# Films that contain cobalt compared by density of states near the Fermi level and net spin moment per atom

Collected below are 7 films that contain cobalt and their density of states near the Fermi level and net spin moment per atom, each value the result of an RPBE calculation in GPAW. The atoms sit where a prior relaxation with PBE placed them.

```
crystal       crystal structure                     film  DOS within 0.2 eV of the Fermi level (states/eV per atom)  net moment per atom (μB)
Co2Cu(001)                 C2/m                   11.3 Å                                                        0.9                       1.1
VCo2Sn(110)             Heusler                    6.4 Å                                                        1.1                       0.4
FeCo2(0001)                   –  12 Å, Co at the surface                                                        1.2                       2.0
Co5Cu2(001)                   –  12 Å, Cu at the surface                                                        1.0                       1.2
FeCoPt(0001)                  –  12 Å, Pt at the surface                                                        0.8                       1.6
CoRh(11-20)             WC type                    5.3 Å                                                        1.3                       1.5
CoIrRu(100)                Imm2                    6.7 Å                                                        1.4                       0.6
```

As for density of states near the Fermi level and net spin moment per atom, the table gives no sign that one tracks the other. Looking at net spin moment per atom alone, FeCo2(0001) leads with 2.0 μB, and VCo2Sn(110) trails with 0.4 μB.